The table lists the volume per atom and density of 10 crystals that contain ruthenium, as calculated with vdW-DF-cx in SIESTA 5.4.2.

| crystal | structure | volume per atom (Å³) | density (g/cm³) |
|---|---|---|---|
| CoRuSn8 | I-4c2 | 23.1 | 8.0 |
| RuSe2 | Pa-3 | 18.1 | 7.9 |
| CoRuSi4 | R-3m | 13.9 | 5.4 |
| Al6CuRu2 | C2/m | 14.0 | 5.6 |
| AlRuBi2O6 | P4/mmm | 11.6 | 9.2 |
| RuMo | WC type | 14.5 | 11.3 |
| IrRu | WC type | 13.8 | 17.6 |
| RuMo | P-3m1 | 14.6 | 11.2 |
| RuSi2 | fluorite | 15.3 | 5.7 |
| CoNiRu | P3m1 | 11.7 | 10.3 |

Of all entries, the volume per atom is largest for CoRuSn8 (23.1 Å³) and smallest for AlRuBi2O6 (11.6 Å³). The density and the volume per atom do not appear to be related in any clear way here. To obtain the density in g/cm³, the mean atomic mass is taken in u, divided by the volume per atom in Å³, and multiplied by 1.6605. The volume per atom is 23.1 Å³ for CoRuSn8 and 18.1 Å³ for RuSe2, a clear difference, even though the density is almost the same (8.0 g/cm³ and 7.9 g/cm³).